Calculated density, elastic constant C12, transverse speed of sound and Poisson's ratio of crystals of three elements

The table lists the density, elastic constant C12, transverse speed of sound and Poisson's ratio of 6 crystals of three elements, which we calculate with SevenNet-l3i5 in SevenNet.

| crystal | structure | density (g/cm³) | C12 (GPa) | transverse speed of sound (km/s) | Poisson's ratio |
|---|---|---|---|---|---|
| NbTeF2 | P4/mmm | 4.6 | 19.6 | 2.7 | 0.3196 |
| Y3GaN4 | P-43m | 4.9 | 105.2 | 2.7 | 0.3679 |
| Mg2GaNi3 | R-3m | 5.9 | 78.5 | 2.7 | 0.3304 |
| ZnHgSe2 | P3m1 | 6.5 | 38.2 | 1.6 | 0.3495 |
| CdPb2Te3 | P-3m1 | 7.6 | 32.1 | 1.4 | 0.3353 |
| GaW3C | Pm-3m | 14.6 | 172.3 | 1.8 | 0.4020 |

The density is highest for GaW3C, at 14.6 g/cm³, and lowest for NbTeF2, at 4.6 g/cm³. Crystals with a higher transverse speed of sound mostly have a lower density. GaW3C departs from this tendency. Its transverse speed of sound is higher than that of ZnHgSe2 (1.8 km/s against 1.6 km/s), but its density is higher (14.6 g/cm³ against 6.5 g/cm³).